### Crystals that contain antimony: calculated density, formation energy and mean nearest-neighbour distance

We computed the density, formation energy and mean nearest-neighbour distance of 12 crystals that contain antimony with optB88-vdW in CP2K. The values are listed below. The mean atomic mass in the table is not a result of the calculations. It follows directly from the chemical formula.

| crystal | density (g/cm³) | formation energy (eV/atom) | mean atomic mass (u) | mean nearest-neighbour distance (Å) |
|---|---|---|---|---|
| Ge2BiSbS5 (R3m) | 4.8 | −0.390 | 71 | 2.679 |
| Sb3AsSeS2 (Cm) | 4.7 | −0.070 | 83 | 2.464 |
| Al3Ga2InSb6 (P3m1) | 4.7 | −0.193 | 89 | 2.719 |
| AlGa4Sb5 (R3m) | 5.0 | −0.188 | 91 | 2.705 |
| Al3GaIn2Sb6 (Cm) | 4.7 | −0.199 | 93 | 2.726 |
| AlIn2Sb2As (I-4m2) | 4.9 | −0.195 | 96 | 2.713 |
| Sb2TeSe2 (R3m) | 5.8 | −0.216 | 106 | 2.971 |
| LaGaPd2Sb (P4/nmm) | 8.2 | −0.836 | 109 | 2.771 |
| GeSb2Te4 (R3m) | 5.9 | −0.119 | 118 | 3.036 |
| CdSnSb2 (I-42d) | 5.3 | −0.021 | 119 | 2.877 |
| LaPd2Sb2 (P4/nmm) | 8.2 | −0.758 | 119 | 2.835 |
| Bi3SbTe4S2 (Cm) | 6.7 | −0.304 | 132 | 3.005 |

Although the mean atomic mass of GeSb2Te4 (118 u) is close to that of LaPd2Sb2 (119 u), the two differ clearly in density, with 5.9 g/cm³ and 8.2 g/cm³. Looking down the table, one sees that the density mostly follows the mean atomic mass: crystals with a higher mean atomic mass usually have a higher density.

CdSnSb2 is an exception to this trend: its mean atomic mass is higher than that of LaGaPd2Sb (119 u against 109 u), yet its density is lower (5.3 g/cm³ against 8.2 g/cm³). CdSnSb2 is less dense than LaGaPd2Sb despite its heavier atoms. The reason is the volume per atom, 36.86 Å³ compared with 21.91 Å³, and because density is mean atomic mass divided by this volume, nothing else is needed to explain it.